# Crystals of space group P4/nmm: basal-plane phonon-limited resistivity at 300 K, electron mean free path at 300 K and density from calculation

Using the unnamed code at the PBEsol level, the basal-plane phonon-limited resistivity at 300 K, electron mean free path at 300 K and density were worked out for 14 crystals of space group P4/nmm, as the table shows.

\begin{tabular}{lrrr}
\hline
crystal & basal-plane phonon-limited resistivity at 300 K (μΩ cm) & electron mean free path at 300 K (nm) & density (g/cm³) \\
\hline
CaGaN & 9.38 & 18.62 & 4.415 \\
ScTiN2 & 30.30 & 4.39 & 4.942 \\
YTiGe & 46.52 & 3.43 & 5.696 \\
VSiGe & 11.42 & 10.19 & 6.265 \\
ZrTiN2 & 27.49 & 3.23 & 6.498 \\
Zr2CN & 10.79 & 11.44 & 7.049 \\
LaNiBN & 18.73 & 5.81 & 7.303 \\
ZrGeSb & 14.46 & 10.28 & 7.687 \\
HfTiC2 & 21.79 & 17.56 & 9.327 \\
LuNiBC & 18.14 & 14.15 & 9.574 \\
ZrHfN2 & 11.82 & 5.89 & 10.653 \\
ZrTaN & 17.10 & 6.44 & 11.185 \\
TaNbC2 & 16.95 & 4.23 & 11.266 \\
HfNbN & 21.48 & 5.63 & 11.456 \\
\hline
\end{tabular}

- At one end of the range was HfNbN, with a density of 11.456 g/cm³. At the other was CaGaN, with 4.415 g/cm³.
- The electron mean free paths at 300 K did not follow the densities in any evident way.
- Among the 3 crystals that contain hafnium, the density averaged 10.479 g/cm³, against 7.444 g/cm³ among the rest.